## Calculated mean nearest-neighbour distance, bulk modulus and maximum zone-centre phonon frequency without LO shift for crystals that contain antimony

Here I have collected mean nearest-neighbour distance, bulk modulus and maximum zone-centre phonon frequency without LO shift for 6 crystals that contain antimony. All values were calculated with PBEsol, using VASP 6.6.1.

```
crystal            mean nearest-neighbour distance (Å)  bulk modulus (GPa)  max. phonon at Γ, no LO shift (cm⁻¹)
BaAuSb (P6_3/mmc)                                3.020                51.5                                142.32
InAu2Sb (P-6m2)                                  2.801                95.9                                163.10
Ga3InSb4 (P3m1)                                  2.673                48.1                                212.22
In5SbAs2P2 (Imm2)                                2.620                56.2                                298.94
K2TaSbO6 (P4/mmm)                                2.153               183.1                                816.32
SrBiSbO6 (P312)                                  2.083                88.0                                627.06
```

On the whole, the mean nearest-neighbour distance falls as the maximum zone-centre phonon frequency without LO shift rises: where the maximum zone-centre phonon frequency without LO shift is higher, the mean nearest-neighbour distance is mostly smaller. K2TaSbO6 and SrBiSbO6 go against this tendency. K2TaSbO6 has the higher maximum zone-centre phonon frequency without LO shift (816.32 cm⁻¹ against 627.06 cm⁻¹), yet its mean nearest-neighbour distance is larger (2.153 Å against 2.083 Å).